For 9 crystals of three elements I ran PET-OMAD-S calculations in UPET. The table shows the resulting density, elastic constant C33, elastic constant C13 and transverse speed of sound.

```json
[
  {"crystal": "KCdBi", "structure": "P4/nmm", "density (g/cm³)": 6.08, "C33 (GPa)": 28.7, "C13 (GPa)": 11.6, "transverse speed of sound (km/s)": 1.4},
  {"crystal": "VMo4Si10", "structure": "I4/mmm", "density (g/cm³)": 6.03, "C33 (GPa)": 461.6, "C13 (GPa)": 91.2, "transverse speed of sound (km/s)": 5.1},
  {"crystal": "GaBAs2", "structure": "P3m1", "density (g/cm³)": 5.34, "C33 (GPa)": 225.9, "C13 (GPa)": 40.7, "transverse speed of sound (km/s)": 3.2},
  {"crystal": "Si7GeC8", "structure": "R3m", "density (g/cm³)": 3.60, "C33 (GPa)": 503.6, "C13 (GPa)": 60.7, "transverse speed of sound (km/s)": 6.9},
  {"crystal": "SrCu2O2", "structure": "I4_1/amd", "density (g/cm³)": 5.75, "C33 (GPa)": 203.1, "C13 (GPa)": 73.3, "transverse speed of sound (km/s)": 2.0},
  {"crystal": "ZrHfBe10", "structure": "P6/mmm", "density (g/cm³)": 4.91, "C33 (GPa)": 256.6, "C13 (GPa)": 38.4, "transverse speed of sound (km/s)": 4.5},
  {"crystal": "SrAl2C2", "structure": "P-3m1", "density (g/cm³)": 3.94, "C33 (GPa)": 236.4, "C13 (GPa)": 50.9, "transverse speed of sound (km/s)": 4.9},
  {"crystal": "Al2CdS4", "structure": "I-4", "density (g/cm³)": 3.16, "C33 (GPa)": 55.7, "C13 (GPa)": 32.7, "transverse speed of sound (km/s)": 2.7},
  {"crystal": "Mg4CdS5", "structure": "I-4m2", "density (g/cm³)": 2.68, "C33 (GPa)": 68.1, "C13 (GPa)": 50.4, "transverse speed of sound (km/s)": 2.5}
]
```

The transverse speed of sound and the elastic constant C33 follow each other fairly well: a higher transverse speed of sound mostly means a higher elastic constant C33, with some exceptions. I'd point to Al2CdS4 and SrCu2O2 as one exception. The transverse speed of sound is 2.7 km/s for Al2CdS4 and 2.0 km/s for SrCu2O2, while the elastic constant C33 is 55.7 GPa for Al2CdS4 and 203.1 GPa for SrCu2O2, so the elastic constant C33 of Al2CdS4 is lower despite its higher transverse speed of sound. Of all the entries, Si7GeC8 comes out with the highest transverse speed of sound (6.9 km/s), while the lowest transverse speed of sound belongs to KCdBi (1.4 km/s). The mean transverse speed of sound is 2.2 km/s among the 3 crystals that contain cadmium, against 4.4 km/s among those that don't.